This memo covers 9 point defects in crystals that contain oxygen. For each one the table gives the maximum gap near the Fermi level and maximum atomic spin moment, calculated with AM05 in Quantum ESPRESSO. All structures used here had already been relaxed with PBE.

<table>
<tr><th>crystal</th><th>crystal structure</th><th>defect</th><th>max. gap near the Fermi level (eV)</th><th>max. spin moment of an atom (μB)</th></tr>
<tr><td>SrTiO3</td><td>cubic perovskite</td><td>Ti-on-Sr antisite, cell of 40 atoms</td><td>1.691</td><td>1.440</td></tr>
<tr><td>NbSbO5</td><td>Cc</td><td>Nb vacancy, cell of 27 atoms</td><td>1.275</td><td>1.171</td></tr>
<tr><td>Hf2GeO6</td><td>C222</td><td>16.7% N</td><td>3.130</td><td>0.604</td></tr>
<tr><td>YTaO4</td><td>P2/c</td><td>12.5% N</td><td>2.658</td><td>0.544</td></tr>
<tr><td>NbVO5</td><td>Cm</td><td>O vacancy (next to 1 Nb and 2 V), cell of 27 atoms</td><td>1.596</td><td>0.528</td></tr>
<tr><td>Li2NbAsO6</td><td>R3</td><td>Sn-doped, cell of 40 atoms</td><td>2.730</td><td>0.124</td></tr>
<tr><td>YAlO3</td><td>R-3c</td><td>Cd-doped, cell of 40 atoms</td><td>4.410</td><td>0.102</td></tr>
<tr><td>Cs3ScV2O8</td><td>P-3m1</td><td>Cs vacancy (12-fold site), cell of 27 atoms</td><td>3.074</td><td>0.080</td></tr>
<tr><td>RbClO3</td><td>R3m</td><td>Rb vacancy, cell of 34 atoms</td><td>5.393</td><td>0.031</td></tr>
</table>

Maximum atomic spin moment and maximum gap near the Fermi level broadly move in opposite directions. Most crystals with a larger maximum atomic spin moment have a smaller maximum gap near the Fermi level. An example against the trend: Hf2GeO6 with 16.7% N has a larger maximum atomic spin moment than the O vacancy in NbVO5, 0.604 μB compared with 0.528 μB, and still a larger maximum gap near the Fermi level, 3.130 eV compared with 1.596 eV. No crystal in the table exceeds the Ti-on-Sr antisite in SrTiO3 in maximum atomic spin moment (1.440 μB), and none falls below the Rb vacancy in RbClO3 (0.031 μB).